## Effective hole mass and band gap of crystals that contain aluminium

Listed here are 8 crystals that contain aluminium together with their effective hole mass and band gap, which were obtained from LDA calculations in GPAW with local orbitals. All crystal structures were relaxed beforehand with PBEsol. Mean atomic masses were obtained from the formulas and are not outputs of the calculations.

| crystal | structure | mean atomic mass (u) | hole mass (mₑ) | band gap (eV) |
|---|---|---|---|---|
| Al3Ga2InSb6 | Pm | 88.8 | 0.1 | 0.46 |
| AlInCdSe4 | I-4 | 81.4 | 0.3 | 1.32 |
| Li2AlGaTe4 | I-4 | 77.6 | 0.4 | 1.73 |
| Al3Ga2InAs6 | Pm | 65.4 | 0.1 | 0.77 |
| Al2In2SeS3 | Pm | 57.3 | 0.5 | 1.34 |
| AlGaAsP | P3m1 | 50.7 | 0.2 | 1.13 |
| Al3Ga2InP6 | Pm | 43.4 | 0.3 | 1.44 |
| AlPO4 | I-4 | 20.3 | 4.2 | 5.99 |

Among these crystals, AlPO4 has the largest band gap, 5.99 eV, and Al3Ga2InSb6 the smallest band gap, 0.46 eV. Moving to entries with a larger effective hole mass, one usually finds that the band gap is larger as well. An exception is Al2In2SeS3: its effective hole mass (0.5 mₑ) is larger than that of Li2AlGaTe4 (0.4 mₑ), yet its band gap, 1.34 eV, is smaller than that of Li2AlGaTe4 (1.73 eV). Averaged over the 5 entries that contain indium, the band gap is 1.07 eV, whereas the remaining crystals average 2.95 eV.